# Heat capacity at 300 K and volume per atom for a set of crystals of three elements

I ran PET-OMAD-S calculations in UPET for 10 crystals of three elements, and the table below gives the heat capacity at 300 K and volume per atom that came out of them.

| crystal | isobaric heat capacity at 300 K (J/(K·mol of atoms)) | volume per atom (Å³) |
|---|---|---|
| GaAl3N4 (Pm) | 16.06 | 10.697 |
| CaCN2 (R-3m) | 17.34 | 14.267 |
| ScInN2 (I-42d) | 19.28 | 14.834 |
| Hf4CN3 (Pm-3m) | 19.53 | 11.569 |
| SrAl2Si2 (P-3m1) | 22.56 | 22.132 |
| AlCuSe2 (I-42d) | 23.12 | 21.291 |
| LiIn2Ir (Heusler) | 23.93 | 16.744 |
| Ca2PI (R-3m) | 24.36 | 28.534 |
| SrCd2As2 (P-3m1) | 24.66 | 25.034 |
| CdSnSe2 (R-3m) | 25.48 | 24.317 |

The volume per atom follows the heat capacity at 300 K fairly well, in the sense that crystals whose heat capacity at 300 K is higher mostly have a larger volume per atom too. Not every pair fits, though. LiIn2Ir has a heat capacity at 300 K of 23.93 J/(K·mol of atoms) and SrAl2Si2 one of 22.56 J/(K·mol of atoms), so LiIn2Ir is the one with the higher heat capacity at 300 K, and still its volume per atom of 16.744 Å³ is smaller than the 22.132 Å³ of SrAl2Si2. The heat capacity at 300 K ranges from 16.06 J/(K·mol of atoms) for GaAl3N4 up to 25.48 J/(K·mol of atoms) for CdSnSe2.